The table that follows gathers 10 crystals with the bcc structure together with their Fermi velocity and density of states near the Fermi level. The values are not measured but calculated, with RPBE as implemented in Elk. Before these calculations, I relaxed the structures with a different method, PBEsol.

```
crystal	mean Fermi velocity (×10⁵ m/s)	DOS within 0.2 eV of the Fermi level (states/eV per atom)
Ag	13.82	0.28
W	8.23	0.45
Mo	8.03	0.62
Bi	13.77	0.64
Cr	5.40	0.67
Fe	4.16	0.92
Pt	6.87	0.95
Ta	6.10	1.30
Nb	5.76	1.47
Ti	3.11	2.17
```

By and large, Fermi velocity and density of states near the Fermi level run against each other in this table. I note an exception in Pt and Cr. Although Pt has a higher Fermi velocity (6.87 ×10⁵ m/s) than Cr (5.40 ×10⁵ m/s), its density of states near the Fermi level of 0.95 states/eV per atom is higher than the 0.67 states/eV per atom found for Cr. A further exception concerns Ta and Fe: Ta has the higher Fermi velocity (6.10 ×10⁵ m/s against 4.16 ×10⁵ m/s), yet its density of states near the Fermi level of 1.30 states/eV per atom is higher than the 0.92 states/eV per atom of Fe. No crystal in the table exceeds Ag in Fermi velocity (13.82 ×10⁵ m/s), and none falls below Ti (3.11 ×10⁵ m/s).